Below are elastic constant C12, transverse speed of sound and lattice parameter a of 8 crystals with the Heusler structure, calculated with MACE-MPA-0 using MACE.

| crystal | C12 (GPa) | transverse speed of sound (km/s) | a (Å) |
|---|---|---|---|
| CrBe2Co | 133.82 | 4.1 | 5.328 |
| Al2CoPt | 177.15 | 2.1 | 5.942 |
| HfVMn2 | 118.19 | 2.5 | 6.028 |
| TiAl2Ni | 124.65 | 3.5 | 6.040 |
| TaAl2Ni | 142.47 | 1.6 | 6.104 |
| ZrCu2Ag | 104.05 | 2.1 | 6.360 |
| LuMgZn2 | 45.10 | 2.3 | 6.768 |
| Ca2LiGa | 16.51 | 2.8 | 7.480 |

As a rule, the entries with a higher elastic constant C12 are those with a smaller lattice parameter a. The trend does not hold for TaAl2Ni and HfVMn2. Although the elastic constant C12 of TaAl2Ni is higher (142.47 GPa versus 118.19 GPa), its lattice parameter a is larger (6.104 Å versus 6.028 Å).